### Calculated surface energy, electron affinity, ionisation energy and minimum direct gap of films that contain gallium

The table below lists the surface energy, electron affinity, ionisation energy and minimum direct gap of 15 films that contain gallium, all of which were calculated with r2SCAN in VASP.

```
crystal             crystal structure    film  surface energy (J/m²)  electron affinity (eV)  ionisation energy (eV)  minimum direct gap (eV)
Ga2In2AsN3(11-20)                 R3m   8.9 Å                  0.797                     4.6                    4.84                     0.26
GaIn4Sb5(100)                   I-4m2   7.0 Å                  0.498                     4.4                    4.76                     0.48
Ga2InAs3(010)                    Imm2  12.5 Å                  0.673                     4.1                    5.14                     1.12
GaIn2AsP2(010)                     Cc   6.2 Å                  0.724                     4.7                    5.47                     1.15
ScGaCu2O4(11-20)                P-3m1   7.7 Å                  1.106                     3.1                    4.35                     1.29
AlGa4P5(100)                     Imm2   7.8 Å                  0.943                     4.1                    5.70                     1.59
Al4GaSb5(100)                    Imm2   4.3 Å                  0.527                     3.7                    5.32                     1.69
Ga2SbP(11-20)                    P3m1   4.1 Å                  0.420                     3.8                    5.54                     1.83
Ga3In2SbAs4(11-20)                R3m   4.2 Å                  0.457                     3.6                    5.34                     1.91
Ga2InP3(110)                   Cmc2_1  11.6 Å                  0.711                     3.8                    5.59                     2.03
AlGa2InP4(010)                     Cm   7.8 Å                  0.753                     3.7                    5.77                     2.19
InGaZnO4(11-20)                   R3m   6.6 Å                  1.222                     4.4                    6.51                     2.21
AgGaS2(110)                     I-42d   8.2 Å                  0.453                     4.1                    6.20                     2.23
Al4GaAsP4(11-20)                  R3m   3.9 Å                  0.766                     3.7                    6.16                     2.57
GaAlN2(11-20)                     R3m   9.4 Å                  2.275                     3.4                    5.84                     2.59
```

In this table, the surface energy and the ionisation energy do not seem to be related in any clear way. Taking only the 4 crystals that contain antimony, the mean surface energy is 0.476 J/m², while for the remaining crystals it is 0.948 J/m². Of all the crystals in the table, GaAlN2(11-20) has the highest surface energy at 2.275 J/m², while Ga2SbP(11-20) has the lowest surface energy at 0.420 J/m².